The table below lists the density and mean nearest-neighbour distance of 10 crystals of space group R-3m, calculated with PET-MAD-S 1.6 in UPET 0.3.1.

| crystal | density (g/cm³) | mean nearest-neighbour distance (Å) |
|---|---|---|
| Mg3ZnO4 | 4.463 | 2.1058 |
| HfWC2 | 14.286 | 2.2197 |
| NiRu | 10.951 | 2.5660 |
| CsRbCl2 | 3.055 | 3.3648 |
| PtPb3S8 | 5.883 | 2.5178 |
| Zn6As3P | 5.518 | 2.4743 |
| Ru2N | 11.000 | 2.1282 |
| Y4InAgHg2 | 8.036 | 3.1432 |
| GaIr | 15.236 | 2.5963 |
| Pb2BrN | 8.783 | 2.7677 |

- GaIr has the highest density in the table, at 15.236 g/cm³, and CsRbCl2 the lowest, at 3.055 g/cm³.
- The mean nearest-neighbour distance and the density vary largely independently of each other across the table.
- With a mean nearest-neighbour distance of 2.1058 Å, Mg3ZnO4 is very close to Ru2N at 2.1282 Å. In density, however, the two are well apart, at 4.463 g/cm³ and 11.000 g/cm³.